This file holds effective hole mass and band gap for 9 crystals that contain lead. The values come from r2SCAN calculations run in VASP.

```
crystal             hole mass (mₑ)  band gap (eV)
KPb2Br5 (I4/mcm)               1.4           3.38
PbZrO3 (I4/m)                  1.1           2.76
Ba2Ti3PbO9 (P-3m1)             0.8           2.19
CsPbIBr2 (P4/mmm)              0.2           1.79
Zn5PbSe3S3 (Cm)                0.7           1.39
Si5PbC6 (Cm)                   0.7           1.19
HgPb3S4 (P3m1)                 0.7           1.03
Pb6Te2Se3S (Cm)                0.4           0.71
Si7PbC8 (P3m1)                 0.6           0.33
```

Crystals with a larger band gap mostly have a larger effective hole mass as well. There are exceptions. CsPbIBr2 is an exception. Its band gap is larger than that of HgPb3S4 (1.79 eV against 1.03 eV). Yet its effective hole mass is smaller: 0.2 mₑ against 0.7 mₑ. Of the crystals listed, 3 contain sulfur. On average their band gap is 1.04 eV. The other crystals average 1.94 eV.